Listed below are 9 sheets that contain titanium together with their electron affinity and energy above the bulk, as calculated with PBE+D3(BJ) using GPAW 26.7.0.

\begin{tabular}{lrrr}
\hline
crystal & form & electron affinity (eV) & energy above the bulk (J/m²) \\
\hline
ZrTiSn2S8 & 2 layers & 5.804 & 0.37 \\
TiSn3Se8 & 2 layers & 5.778 & 0.38 \\
TiWMoS6 & single layer & 5.766 & 0.56 \\
Ti2CO2 & single layer & 5.698 & 0.56 \\
Zr2TiSe5S & single layer & 5.325 & 0.47 \\
TiRhCl6 & 2 layers & 5.269 & 0.24 \\
Hf2TiSe6 & single layer & 5.196 & 0.47 \\
TiS3 & single layer & 5.100 & 0.46 \\
TiIrBr6 & single layer & 4.713 & 0.25 \\
\hline
\end{tabular}

Knowing the electron affinity of a crystal in this table gives no clear indication of its energy above the bulk. Of all entries, ZrTiSn2S8 shows the largest electron affinity and TiIrBr6 the smallest, with values of 5.804 eV and 4.713 eV.